For 15 crystals of four elements we calculated the minimum direct gap, effective electron mass and effective hole mass with r2SCAN+D4, using VASP, and the results are collected in the following table. The geometries were not relaxed in this step, but earlier with PBE+D3(BJ).

| crystal | structure | minimum direct gap (eV) | electron mass (mₑ) | hole mass (mₑ) |
|---|---|---|---|---|
| ZnAl2SiO6 | P-3m1 | 1.124 | 0.445 | 1.397 |
| Li2Be2CS | P4mm | 2.572 | 0.770 | 0.783 |
| Li2Be2SeC | P4mm | 2.279 | 0.722 | 0.718 |
| LuAgH2F2 | R3m | 3.046 | 0.581 | 0.572 |
| Al8Te3Se3S2 | P3m1 | 1.758 | 0.543 | 0.334 |
| In4TeSeS2 | P3m1 | 0.434 | 0.113 | 0.327 |
| GaInSeS | Pm | 1.122 | 0.150 | 0.313 |
| Ga3InSe3S | P3m1 | 1.111 | 0.147 | 0.301 |
| Ga2In4Se5S | Cm | 0.864 | 0.128 | 0.239 |
| In6TeSe4S | Cm | 0.779 | 0.114 | 0.216 |
| Ga3InTeSe3 | P3m1 | 0.761 | 0.118 | 0.212 |
| GaInTeSe | P-6m2 | 0.669 | 0.103 | 0.176 |
| Bi5SbTe5Se4 | Cm | 0.317 | 0.190 | 0.141 |
| BiSbTeSe2 | R3m | 0.569 | 0.144 | 0.128 |
| Bi2Sb2Te3Se3 | Pm | 0.486 | 0.148 | 0.126 |

The minimum direct gap and the effective hole mass mostly rise together here. The tendency does not hold everywhere. Compare In6TeSe4S and In4TeSeS2: the minimum direct gap is 0.779 eV for In6TeSe4S and 0.434 eV for In4TeSeS2, while the effective hole mass is 0.216 mₑ for In6TeSe4S and 0.327 mₑ for In4TeSeS2, so the effective hole mass of In6TeSe4S is smaller.